We look at 10 crystals of space group Cm. The table gives their formation energies. The values were calculated in VASP with PBEsol. The mean atomic mass is not a calculated result. It follows from the formula.

| crystal | mean atomic mass (u) | formation energy (eV/atom) |
|---|---|---|
| HfTa5Si3C3 | 100.29 | −0.4808 |
| ZrPt2GeN4 | 76.26 | 0.2802 |
| Ti4Al3Mo | 46.05 | −0.2570 |
| K3NaAg8S6 | 66.42 | −0.4714 |
| MgZnAu2Pt8 | 170.36 | −0.2298 |
| HfNbAs4 | 95.18 | −0.6223 |
| MnCuTeSe | 81.26 | −0.1157 |
| In2SiSnO7 | 44.40 | −1.9532 |
| Ca2Ge2Te3Se3 | 84.51 | −0.6537 |
| TiRuCN | 43.74 | −0.4577 |

In this table, knowing the formation energy does not tell us much about the mean atomic mass. ZrPt2GeN4 has the highest formation energy in the table, 0.2802 eV/atom. The lowest formation energy belongs to In2SiSnO7, with −1.9532 eV/atom.